We report the minimum direct gap, electron affinity and ionisation energy of 8 films that contain aluminium. Each value was calculated with PW91, as implemented in VASP. The calculations start from structures previously relaxed with PBE.

```
crystal	crystal structure	film	minimum direct gap (eV)	electron affinity (eV)	ionisation energy (eV)
Al2O3(001)	C2/m	22.0 Å	2.820	3.800	6.62
GaAlAs2(100)	Pmn2_1	8.1 Å	1.731	3.860	5.41
Al3SbAs2(010)	Imm2	12.5 Å	1.165	4.270	4.90
Sc5AlN6(100)	C2/m	6.7 Å	0.468	2.841	3.31
Ga3AlAs4(010)	Cm	10.2 Å	0.946	4.234	5.08
AlN(10-10)	wurtzite	8.1 Å	2.567	3.188	5.68
LaAlO3(100)	I4/mcm	10.8 Å	3.796	2.450	6.21
LiAlO2(11-20)	R-3m	12.7 Å	3.575	2.327	5.90
```

Of the crystals in the table, Al2O3(001) has the highest ionisation energy (6.62 eV) and Sc5AlN6(100) the lowest ionisation energy (3.31 eV). Where the ionisation energy is higher, the minimum direct gap is usually larger too.

The trend does not hold for Al2O3(001) and LaAlO3(100). Although the ionisation energy of Al2O3(001) is higher (6.62 eV compared with 6.21 eV), its minimum direct gap is smaller, at 2.820 eV against 3.796 eV. Separating the 3 crystals that contain oxygen from the rest gives a mean ionisation energy of 6.24 eV for this group and 4.88 eV for the remainder.